Crystals of space group C222: density and volume per atom

The table collects PBE results from GPAW for the density and volume per atom of 11 crystals of space group C222.

\begin{tabular}{lrr}
\hline
crystal & density (g/cm³) & volume per atom (Å³) \\
\hline
ZrHf2TiO8 & 6.29 & 13.728 \\
Ti2MoSi6 & 4.76 & 13.964 \\
Ti2NbMoSi8 & 4.97 & 14.187 \\
TaNb2Si6 & 6.71 & 14.723 \\
Ti3Si4Ge2 & 4.98 & 14.851 \\
Zr2CrSi6 & 4.90 & 15.160 \\
Hf3TiSi8 & 7.08 & 15.797 \\
ZrHf2TaSi8 & 7.43 & 15.912 \\
TaNb2Ge6 & 9.03 & 16.394 \\
In8AuPd & 8.08 & 25.112 \\
In8AgAu & 7.84 & 25.902 \\
\hline
\end{tabular}

The data show a broad trend in which the density is higher where the volume per atom is larger. Compared with ZrHf2TiO8, Zr2CrSi6 has a larger volume per atom (15.160 Å³ against 13.728 Å³) but a lower density (4.90 g/cm³ against 6.29 g/cm³), contrary to the trend. Density follows directly from two quantities: the mean atomic mass and the volume per atom. Expressing these in u and Å³ and multiplying their ratio by 1.6605 yields g/cm³.